Calculations with LDA in GPAW 26.7.0 give the net spin moments per atom of the 9 crystals of four elements listed in the table below. The mean atomic mass needs no calculation of this kind, since the formula determines it.

| crystal | structure | mean atomic mass (u) | net moment per atom (μB) |
|---|---|---|---|
| RbInCuN2 | P-4m2 | 58 | 0.18 |
| FeCu2SnS4 | Fmm2 | 54 | 0.00 |
| Mn2Al2GePb | P4mm | 74 | 0.52 |
| MnPdSeO | Cm | 64 | 0.00 |
| Sr2CrWO6 | P4/mmm | 51 | 0.23 |
| MnCdSb2S2 | Pm | 79 | 0.34 |
| Ga2FeWGe2 | P-4m2 | 87 | 0.34 |
| Mn2Al2SnPb | P4mm | 82 | 0.52 |
| TaNbCrC3 | I4mm | 60 | 0.26 |

As a broad tendency, the crystals with the larger net spin moment per atom are also those with the higher mean atomic mass, but the tendency admits exceptions. Compare Sr2CrWO6 with MnPdSeO. The net spin moment per atom is 0.23 μB for Sr2CrWO6 and 0.00 μB for MnPdSeO, so that of Sr2CrWO6 is larger. Even so, the mean atomic mass of Sr2CrWO6, 51 u, is lower than that of MnPdSeO, 64 u. The same kind of exception appears when Mn2Al2GePb is set beside Ga2FeWGe2. Here Mn2Al2GePb has the larger net spin moment per atom (0.52 μB, compared with 0.34 μB), and yet its mean atomic mass is lower (74 u, compared with 87 u).